Calculated minimum direct gap, ionisation energy and electron affinity for films with (11-20) faces

The minimum direct gap, ionisation energy and electron affinity tabulated here were calculated for 14 films with (11-20) faces. The calculations used r2SCAN and were run in the unnamed code.

```
crystal	crystal structure	film	minimum direct gap (eV)	ionisation energy (eV)	electron affinity (eV)
GaInBiAs(11-20)	R3m	6.6 Å	0.539	4.7	4.28
Ga2InB2Sb5(11-20)	R3m	8.2 Å	0.575	4.7	4.29
Ge2Pb3Te5(11-20)	–	11 Å, Ge at the surface	0.152	4.8	4.61
Si(11-20)	P6_3/mmc	11.5 Å, H-capped	1.618	4.8	3.39
Si3Ge(11-20)	R3m	7.8 Å, H-capped	1.421	4.8	3.38
MgBe2As2(11-20)	P-3m1	7.5 Å	1.575	5.0	3.49
Ga3InSb2As2(11-20)	P3m1	8.6 Å	1.325	5.1	3.81
GaInAs2(11-20)	R3m	12.5 Å	1.067	5.1	4.05
GeSnSeS(11-20)	R3m	6.0 Å	1.461	5.1	4.16
HgZnTe2(11-20)	R3m	8.9 Å	1.423	5.3	3.90
Cd2Hg2Te3Se(11-20)	R3m	6.9 Å	1.261	5.4	4.12
HgCdTe2(11-20)	P3m1	9.2 Å	1.476	5.5	3.97
ZnHgTeSe(11-20)	P3m1	6.4 Å	1.822	5.6	3.80
AlInP2(11-20)	R3m	6.0 Å	0.953	5.7	4.74
```

The minimum direct gap ranges from 0.152 eV for Ge2Pb3Te5(11-20) up to 1.822 eV for ZnHgTeSe(11-20). There is a general tendency for the minimum direct gap to be smaller where the electron affinity is larger, although the pattern is not strict. An exception is GeSnSeS(11-20) compared with Ga3InSb2As2(11-20): although the electron affinity of GeSnSeS(11-20) is larger (4.16 eV against 3.81 eV), its minimum direct gap is larger (1.461 eV against 1.325 eV).